## Crystals of space group P-43m that contain oxygen: lattice parameter a, band gap, effective hole mass and effective electron mass

The table lists the lattice parameter a, band gap, effective hole mass and effective electron mass of 6 crystals of space group P-43m that contain oxygen. All values were calculated with r2SCAN in the unnamed code.

| crystal | a (Å) | band gap (eV) | hole mass (mₑ) | electron mass (mₑ) |
|---|---|---|---|---|
| Zn3CdO4 | 4.68 | 0.74 | 0.4 | 0.1 |
| KLi7O4 | 4.92 | 4.64 | 3.2 | 0.6 |
| Cu4SO | 4.56 | 1.46 | 0.4 | 0.2 |
| Be4Se3O | 4.83 | 2.06 | 0.5 | 0.4 |
| K7LiO4 | 6.22 | 2.27 | 4.1 | 0.4 |
| Ag4SO | 5.06 | 1.07 | 0.5 | 0.4 |

The largest band gap in the table is that of KLi7O4, 4.64 eV. The smallest is that of Zn3CdO4, 0.74 eV. Where the band gap is larger, the effective electron mass is usually larger too. For Cu4SO and Ag4SO the order is not as expected. Cu4SO has a larger band gap (1.46 eV against 1.07 eV) and a smaller effective electron mass (0.2 mₑ against 0.4 mₑ).